## Calculated formation energy and mean nearest-neighbour distance for crystals of space group C2/m that contain tin

The table lists formation energy and mean nearest-neighbour distance for 8 crystals of space group C2/m that contain tin. All values were calculated with r2SCAN in VASP 6.6.1.

```
crystal      formation energy (eV/atom)  mean nearest-neighbour distance (Å)
Sn5PbTe6                         -0.302                                3.176
Sn8TeSe7                         -0.384                                3.003
Ge3SnTe4                         -0.057                                2.976
Na6ZnSn2                         -0.230                                2.963
Ge3SnSe4                         -0.199                                2.751
Cu3Au4PdSn4                      -0.129                                2.702
Ge3SnS4                          -0.205                                2.594
Ge4Sn                             0.034                                2.490
```

The formation energy ranges from -0.384 eV/atom for Sn8TeSe7 to 0.034 eV/atom for Ge4Sn. Crystals with a larger mean nearest-neighbour distance mostly have a lower formation energy. Ge3SnTe4 and Ge3SnS4 go against this. Ge3SnTe4 has the larger mean nearest-neighbour distance (2.976 Å against 2.594 Å), yet its formation energy is higher: -0.057 eV/atom against -0.205 eV/atom. Split the table into the 4 crystals that contain germanium and the rest. The mean formation energy is -0.107 eV/atom in the first group and -0.261 eV/atom in the second. Only one element changes in the series Ge3SnS4 -0.205 eV/atom, Ge3SnSe4 -0.199 eV/atom, Ge3SnTe4 -0.057 eV/atom. The formation energy rises at every step down the group.